Below are calculated maximum gap near the Fermi level, change in volume per atom and distance to the site's neighbours for 6 point defects in crystals that contain tin. Method: PBE+D3, program: SIESTA 5.4.2.

\begin{tabular}{lrrrrr}
\hline
crystal & crystal structure & defect & max. gap near the Fermi level (eV) & change in volume (\%) & mean distance to neighbours (Å) \\
\hline
GeSnO4 & Cmmm & Bi-doped, cell of 24 atoms & 0.4 & 7.1 & 2.2088 \\
SnSiO4 & Cmmm & Bi-doped, cell of 24 atoms & 0.8 & 3.9 & 2.1972 \\
SnSeS & P-3m1 & I-doped, cell of 24 atoms & 0.7 & 3.4 & 3.0724 \\
Cu2ZnSnS4 & I-4 & 12.5\% Cl & 0.5 & 3.1 & 2.5955 \\
Mg6ZnSnO8 & C2/m & 16.7\% Al & 1.4 & 1.3 & 1.9441 \\
Rb2SnF6 & P-3m1 & K-doped, cell of 27 atoms & 4.8 & -1.3 & 2.9952 \\
\hline
\end{tabular}

Sorting by change in volume per atom tells little about distance to the site's neighbours. The two look unrelated in this set. The largest distance to the site's neighbours belongs to I-doped SnSeS (3.0724 Å), the smallest to Mg6ZnSnO8 with 16.7% Al (1.9441 Å).